Here we list band gap, density and volume per atom for 9 crystals with the cubic perovskite structure that contain oxygen. The calculations used HSE06 and were run in the unnamed plane-wave code. The mean atomic mass is not a calculated result. It follows from the formula.

| crystal | mean atomic mass (u) | band gap (eV) | density (g/cm³) | volume per atom (Å³) |
|---|---|---|---|---|
| SrFeO3 | 38.29 | 0.0 | 5.637 | 11.28 |
| BaTaO3 | 73.26 | 0.0 | 8.954 | 13.59 |
| BaNbO3 | 55.65 | 0.0 | 6.806 | 13.58 |
| BaFeO3 | 48.23 | 0.0 | 6.545 | 12.24 |
| BaSnO3 | 60.81 | 2.6 | 7.211 | 14.00 |
| CaGeO3 | 32.14 | 2.8 | 5.139 | 10.39 |
| SrTiO3 | 36.70 | 3.4 | 5.157 | 11.82 |
| LaAlO3 | 42.78 | 4.9 | 6.596 | 10.77 |
| CaSiO3 | 23.23 | 5.9 | 4.249 | 9.08 |

Among these crystals, the density of BaTaO3 is highest, at 8.954 g/cm³. The density of CaSiO3 is lowest, at 4.249 g/cm³. Crystals with a higher mean atomic mass mostly have a higher density as well. There are exceptions. Compare BaFeO3 and LaAlO3. BaFeO3 has the higher mean atomic mass, 48.23 u against 42.78 u. But its density is lower, 6.545 g/cm³ against 6.596 g/cm³.